The table covers 6 films that contain silicon. Its columns give the density of states near the Fermi level and work function. Every value comes from a calculation with RPBE in VASP 6.6.1. All structures had first been relaxed with PBE.

| crystal | crystal structure | film | DOS within 0.2 eV of the Fermi level (states/eV per atom) | work function (eV) |
|---|---|---|---|---|
| HfNi2Si2(100) | I4/mmm | 5.6 Å | 0.777 | 4.473 |
| ZrNbSiB(11-20) | R3m | 6.8 Å | 0.763 | 3.901 |
| NiPtSi2(100) | Pmn2_1 | 3.5 Å | 0.634 | 4.457 |
| ZrTiSi4(110) | F222 | 8.6 Å | 0.618 | 3.835 |
| BaSi2(11-20) | CdI2 type | 6.1 Å | 0.578 | 3.112 |
| RhSi(001) | P2_1/c | 10.2 Å | 0.327 | 4.481 |

No clear trend links the work function to the density of states near the Fermi level in these crystals. In density of states near the Fermi level, HfNi2Si2(100) leads the table with 0.777 states/eV per atom. RhSi(001) comes last with 0.327 states/eV per atom.